Crystals of three elements: degree of spin polarisation near the Fermi level and density of states near the Fermi level

Calculations with Quantum ESPRESSO at the LDA level furnish the degree of spin polarisation near the Fermi level and density of states near the Fermi level of the 20 crystals of three elements collected in the following table. The column giving the mean atomic mass is derived from the formula, not from the calculations.

| crystal | degree of spin polarisation (%) | mean atomic mass (u) | DOS within 0.2 eV of the Fermi level (states/eV per atom) |
|---|---|---|---|
| AlFe3C (Pm-3m) | 47.2 | 41 | 1.091 |
| NbVO4 (I-4m2) | 88.8 | 35 | 0.625 |
| CoIrRu (P3m1) | 5.4 | 117 | 1.213 |
| NbAlCo6 (P4/mmm) | 24.1 | 59 | 1.230 |
| VMn2Al (Heusler) | 58.0 | 47 | 0.839 |
| HfTiSi (half-Heusler) | 8.2 | 85 | 1.889 |
| TiGaO3 (R3c) | 92.8 | 33 | 0.549 |
| CoNiSi (half-Heusler) | 57.2 | 49 | 1.497 |
| TiClF (P6_3/mmc) | 47.0 | 34 | 0.753 |
| NbCrN2 (R-3m) | 7.7 | 43 | 0.496 |
| In2Fe4Co (R-3m) | 17.1 | 73 | 0.675 |
| FeHSe2 (Pnnm) | 9.5 | 54 | 0.557 |
| Co3Ni3Pt2 (P-4m2) | 59.5 | 93 | 1.240 |
| MnPdGe (P-62m) | 34.8 | 78 | 0.325 |
| InFeO3 (P6_3/mmc) | 84.4 | 44 | 0.660 |
| Co2IBr3 (P-6m2) | 71.4 | 81 | 1.663 |
| FeNiSe2 (P-4m2) | 30.6 | 68 | 0.971 |
| Li2CuO2 (Immm) | 4.9 | 22 | 0.221 |
| Nb4CrN5 (R-3m) | 7.4 | 49 | 0.472 |
| Mn2FeNi3 (Cmmm) | 10.4 | 57 | 1.389 |

The degree of spin polarisation near the Fermi level ranges from 4.9 % for Li2CuO2 to 92.8 % for TiGaO3. No evident connection between the mean atomic mass and the degree of spin polarisation near the Fermi level emerges from these values. Averaged over the 4 crystals that contain oxygen, the degree of spin polarisation near the Fermi level is 67.7 %, compared with 31.0 % for the others.